# Distance to the site's neighbours and change in volume per atom of point defects in crystals that contain carbon

This table lists the distance to the site's neighbours and change in volume per atom of 7 point defects in crystals that contain carbon. All values were calculated with LDA in ABINIT.

<table>
<tr><th>crystal</th><th>crystal structure</th><th>defect</th><th>mean distance to neighbours (Å)</th><th>change in volume (%)</th></tr>
<tr><td>SiC</td><td>Imm2</td><td>25% N, −3% biaxial strain in the (110) plane</td><td>1.859</td><td>-1.095</td></tr>
<tr><td>SiPbC2</td><td>P3m1</td><td>25% Ga</td><td>2.022</td><td>-5.406</td></tr>
<tr><td>SiC2</td><td>P3m1</td><td>25% Ga</td><td>2.091</td><td>21.857</td></tr>
<tr><td>TaC</td><td>rock salt</td><td>12.5% Al</td><td>2.154</td><td>-1.476</td></tr>
<tr><td>SnC</td><td>P6_3mc</td><td>25% N</td><td>2.167</td><td>0.944</td></tr>
<tr><td>Si3C</td><td>P-4m2</td><td>16.7% P, +1.2% biaxial strain in the (001) plane</td><td>2.249</td><td>-2.655</td></tr>
<tr><td>HfC</td><td>rock salt</td><td>25% Nb</td><td>2.262</td><td>-2.433</td></tr>
</table>

Of the crystals listed, SiC2 with 25% Ga has the largest change in volume per atom (21.857 %) and SiPbC2 with 25% Ga the smallest (-5.406 %). In this table the distance to the site's neighbours and the change in volume per atom show no clear relation.